The table lists 9 films that contain oxygen with their minimum direct gap and electron affinity. All values were calculated with PBE0@PBE in GPAW 26.7.0. The structures used here come from an earlier relaxation with r2SCAN.

```
crystal	crystal structure	film	minimum direct gap (eV)	electron affinity (eV)
YNbO4(001)	P2/c	10.5 Å	6.3	2.479
GeO2(0001)	P3_221	9.5 Å	6.3	3.687
Li5AlO4(010)	Pmmn	12.8 Å	5.4	1.120
SnSiO4(100)	P-42_1m	4.5 Å	5.3	4.378
ZnSi2SnO6(001)	C2/c	7.7 Å	5.0	2.595
AgReO4(001)	I4_1/a	8.7 Å	4.6	4.427
TaNO(001)	P2_1/c	5.2 Å	3.9	3.714
ZnO(110)	zinc blende	8.0 Å	3.6	4.178
Hf2N2O(001)	C2/c	4.8 Å	2.6	1.513
```

The crystals Li5AlO4(010) and SnSiO4(100) have almost equal minimum direct gap (5.4 eV and 5.3 eV). Yet their electron affinity is clearly different (1.120 eV and 4.378 eV). In this table, the minimum direct gap and the electron affinity show no clear relation.